Computed defect formation energy, density of states near the Fermi level and maximum shift of a host atom of selected nitrogen vacancies

Using the unnamed code with r2SCAN, the defect formation energy, density of states near the Fermi level and maximum shift of a host atom of 10 nitrogen vacancies were calculated, and they are listed in the following table.

```
crystal	crystal structure	defect	defect formation energy (eV)	DOS within 0.4 eV of the Fermi level (states/eV per atom)	max. shift of a host atom (Å)
Sc5N4	R-3m	N vacancy (site 1 of 2), cell of 35 atoms	4.91	0.37	0.1
Ta5NbN6	Pm	N vacancy (site 1 of 6), cell of 23 atoms	3.66	0.22	0.1
Zr5C3N2	R-3m	N vacancy, cell of 39 atoms	3.48	0.21	0.1
Zr5HfN6	P2/m	N vacancy (site 4 of 4), cell of 23 atoms	3.47	0.32	0.0
Ti4C3N	Pm-3m	N vacancy, cell of 31 atoms	3.30	0.25	0.1
Ta4Nb4CN3	P3m1	N vacancy (site 2 of 3), cell of 47 atoms	3.23	0.47	0.0
Zr2TaNb5N5	Pmm2	N vacancy (site 4 of 5), cell of 25 atoms	3.01	0.57	0.1
W3Mo5N8	Cm	N vacancy (site 5 of 6), cell of 31 atoms	2.22	0.38	0.2
Ti2VCN2	P3m1	N vacancy (next to 3 Ti and 3 V), cell of 23 atoms	2.01	0.43	0.1
WMo7N8	Pmm2	N vacancy (site 4 of 4), cell of 31 atoms	1.62	0.39	0.0
```

Crystals with a higher density of states near the Fermi level mostly have a lower defect formation energy. The N vacancy in Zr2TaNb5N5 and the N vacancy in WMo7N8 break the pattern. The density of states near the Fermi level is 0.57 states/eV per atom for the N vacancy in Zr2TaNb5N5 and 0.39 states/eV per atom for the N vacancy in WMo7N8, yet the defect formation energy of the N vacancy in Zr2TaNb5N5, 3.01 eV, is higher than the 1.62 eV of the N vacancy in WMo7N8. Among these crystals, the defect formation energy is highest for the N vacancy in Sc5N4 (4.91 eV) and lowest for the N vacancy in WMo7N8 (1.62 eV). The defects are neutral, and their energies are given for atoms exchanged with the pure elements.